Calculated values of density and mean nearest-neighbour distance for crystals that contain gold

For 15 crystals that contain gold, the density and mean nearest-neighbour distance were calculated with PBEsol, using VASP 6.6.1. The results are collected in the following table.

| crystal | density (g/cm³) | mean nearest-neighbour distance (Å) |
|---|---|---|
| Cu5AuCl6 (P3m1) | 5.231 | 2.25 |
| CsAu3O2 (P-3m1) | 8.233 | 2.31 |
| GaAuSnS4 (I-4) | 5.338 | 2.34 |
| Ni2Au (I4/mmm) | 13.798 | 2.47 |
| Sc3Cu2AuSi3 (Amm2) | 6.377 | 2.54 |
| KAuO (P6_3/mmc) | 7.193 | 2.55 |
| NaLiAu2Ge2 (Imm2) | 8.401 | 2.67 |
| LiAu2 (Cmmm) | 13.081 | 2.69 |
| GaCuAu2 (Heusler) | 14.520 | 2.70 |
| AuPdSnSb (P3m1) | 10.602 | 2.75 |
| AuSn (R-3m) | 11.771 | 2.83 |
| InAu3Sn4 (P-3m1) | 10.153 | 2.83 |
| VAu3 (Cu3Au type) | 16.078 | 2.86 |
| Au3Sn (Fm-3m) | 15.747 | 2.90 |
| Ag2AuSn (Ama2) | 12.081 | 2.90 |

- As a tendency, the mean nearest-neighbour distance increased along with the density across the table.
- This did not hold for Ni2Au and InAu3Sn4. The density of Ni2Au was higher (13.798 g/cm³ against 10.153 g/cm³), while its mean nearest-neighbour distance was smaller (2.47 Å against 2.83 Å).
- Similarly, GaCuAu2 showed a higher density than Ag2AuSn (14.520 g/cm³ and 12.081 g/cm³, respectively) and nevertheless a mean nearest-neighbour distance that was smaller (2.70 Å and 2.90 Å).
- The values of the density spanned the range between Cu5AuCl6, with 5.231 g/cm³, and VAu3, with 16.078 g/cm³.